## Computed lattice parameter a and formation energy, crystals of space group P-31m

This table holds the lattice parameter a and formation energy of 11 crystals of space group P-31m, calculated with PET-OMat-S+D3(BJ) in UPET.

| crystal | a (Å) | formation energy (eV/atom) |
|---|---|---|
| YI3 | 7.443 | -1.7627 |
| ScI3 | 7.117 | -1.5931 |
| Sc6Ga2InN9 | 5.490 | -1.4169 |
| AsI3 | 7.060 | -0.5239 |
| Zr2PtS6 | 6.121 | -1.1775 |
| Zr2HfSe6 | 6.473 | -1.3447 |
| BiI3 | 7.499 | -0.7834 |
| MgSn2I3Br3 | 7.384 | -1.0790 |
| SbI3 | 7.363 | -0.6710 |
| ZrPt2S6 | 6.001 | -0.7643 |
| MgSn2I6 | 7.588 | -0.9388 |

I get the highest formation energy for AsI3, at -0.5239 eV/atom, and the lowest formation energy for YI3, at -1.7627 eV/atom. Set side by side, the lattice parameters a and formation energies of these crystals show no clear pattern. YI3 and SbI3 have nearly the same lattice parameter a (7.443 Å and 7.363 Å) but clearly different formation energies: -1.7627 eV/atom and -0.6710 eV/atom. In the series AsI3 -0.5239 eV/atom, SbI3 -0.6710 eV/atom, BiI3 -0.7834 eV/atom, where one element is replaced by the next one down its group, the formation energy decreases each time.